## Crystals that contain copper: volume per atom and maximum zone-centre phonon frequency without LO shift

Here are 8 crystals that contain copper. For each one the table gives the volume per atom and maximum zone-centre phonon frequency without LO shift. These are calculated values, from PET-OMat-S+D3(BJ) runs in UPET 0.3.1.

| crystal | structure | volume per atom (Å³) | max. phonon at Γ, no LO shift (cm⁻¹) |
|---|---|---|---|
| RbTiCuN2 | P-4m2 | 16.375 | 536.5 |
| CuBiSeO | P4/nmm | 16.930 | 431.0 |
| LuCuPI | P3m1 | 25.091 | 382.8 |
| CuAsCl4 | C2/m | 22.572 | 276.6 |
| CuBiCl4 | C2/m | 25.198 | 241.8 |
| ZnInCuSe3 | Cm | 23.769 | 229.6 |
| ZnCu2GeTe4 | I-42m | 26.734 | 225.8 |
| LuCuSbI | P3m1 | 28.645 | 206.6 |

Crystals with a higher maximum zone-centre phonon frequency without LO shift tend to have a smaller volume per atom. The rule is not strict. LuCuPI and CuAsCl4 break the pattern. With 382.8 cm⁻¹ against 276.6 cm⁻¹, LuCuPI has the higher maximum zone-centre phonon frequency without LO shift. Its volume per atom of 25.091 Å³ is larger than the 22.572 Å³ of CuAsCl4. Of all the crystals here, LuCuSbI has the largest volume per atom: 28.645 Å³. At the other end sits RbTiCuN2, with 16.375 Å³.